## Table of minimum direct gaps for crystals that contain lead

The workflow computed minimum direct gaps for 6 crystals that contain lead. It used HLE16 as the method and VASP 6.6.1 as the program. The results are collected in the following table. The structures used here come from a prior relaxation with HSE06. Mean atomic masses are taken from the chemical formulas. They are not outputs of the calculations.

| crystal | structure | mean atomic mass (u) | minimum direct gap (eV) |
|---|---|---|---|
| BaTi2PbO6 | Pmm2 | 53.6 | 2.261 |
| BePbN2 | I-42d | 61.1 | 0.719 |
| GePb3O4 | I4mm | 94.8 | 2.670 |
| SrPb3O4 | I4mm | 96.7 | 3.393 |
| SnPb3O4 | I4mm | 100.5 | 2.688 |
| BaPb3O4 | I4mm | 102.9 | 3.333 |

Of all crystals in the table, SrPb3O4 has the largest minimum direct gap, with 3.393 eV. BePbN2 has the smallest, with 0.719 eV. In this table, a higher mean atomic mass tends to go with a larger minimum direct gap. The tendency has exceptions. Compare BePbN2 with BaTi2PbO6. The mean atomic mass is 61.1 u for BePbN2 and 53.6 u for BaTi2PbO6, so it is higher for BePbN2. The minimum direct gap is 0.719 eV for BePbN2 and 2.261 eV for BaTi2PbO6, which is smaller for BePbN2.